Computed values of formation energy, transverse speed of sound and Poisson's ratio for crystals of four elements

Calculated values of the formation energy, transverse speed of sound and Poisson's ratio are given below for 12 crystals of four elements. They were obtained with SevenNet-0, using SevenNet.

```
crystal       structure  formation energy (eV/atom)  transverse speed of sound (km/s)  Poisson's ratio
In6Co2CuAu3        P2/m                      -0.026                              1.33            0.404
Sn4Pb2Te3Se3       P2/m                      -0.421                              1.63            0.295
Ni3SnPbS2          R-3m                      -0.364                              1.64            0.333
LiYbRhSb          F-43m                      -0.766                              1.80            0.344
AlGaCdS4            I-4                      -0.839                              2.38            0.266
Mg2Zn5CdO8          R3m                      -1.687                              2.64            0.367
MgZnCdO3           P3m1                      -1.672                              2.89            0.352
Al6SbAs4P            Cm                      -0.455                              2.90            0.308
HfTiNb2O8            Pm                      -2.860                              3.28            0.349
HfTi2Nb2N5          R3m                      -1.454                              3.34            0.346
Ba2SrZr3O9         Pmm2                      -3.255                              3.75            0.270
Li3AlGa2O6         C2/m                      -2.246                              3.88            0.274
```

The transverse speed of sound and the formation energy are broadly related in the opposite sense, a higher transverse speed of sound usually going with a lower formation energy. An exception is provided by Al6SbAs4P and AlGaCdS4. The transverse speed of sound is higher for Al6SbAs4P, at 2.90 km/s compared with 2.38 km/s, yet the formation energy of Al6SbAs4P is higher, at -0.455 eV/atom compared with -0.839 eV/atom. A nearly equal transverse speed of sound is found for HfTiNb2O8 (3.28 km/s) and HfTi2Nb2N5 (3.34 km/s), whereas the formation energy is -2.860 eV/atom for the former and -1.454 eV/atom for the latter. The 5 crystals that contain oxygen have a mean transverse speed of sound of 3.29 km/s, while the mean for the remaining crystals is 2.15 km/s.